### Table of band gaps: crystals that contain gallium

This table holds the band gaps of 7 crystals that contain gallium, calculated with r2SCAN in VASP. The structures were relaxed beforehand with PBEsol, not with the method used here. The mean atomic mass needs no calculation beyond the formula itself.

```
crystal,structure,band gap (eV),mean atomic mass (u)
GaInN2,Pmmn,0.83,53
ScGaN2,R3m,2.60,36
ScAlGa2Se6,R3,1.19,69
Li2GaRh,F-43m,0.00,47
Al2GaB2N5,Cm,3.55,22
GaIn3N4,P-4m2,0.22,59
Al3GaAsP3,Amm2,1.59,40
```

The band gap ranges from 0.00 eV for Li2GaRh to 3.55 eV for Al2GaB2N5. Sorting by band gap roughly reverses the order by mean atomic mass, since larger band gaps tend to come with lower mean atomic masses. An exception is ScAlGa2Se6: its band gap is larger than that of Li2GaRh (1.19 eV against 0.00 eV), yet its mean atomic mass is higher (69 u against 47 u). I split the table: the 3 crystals that contain aluminium average 2.11 eV in band gap, the remaining ones 0.91 eV.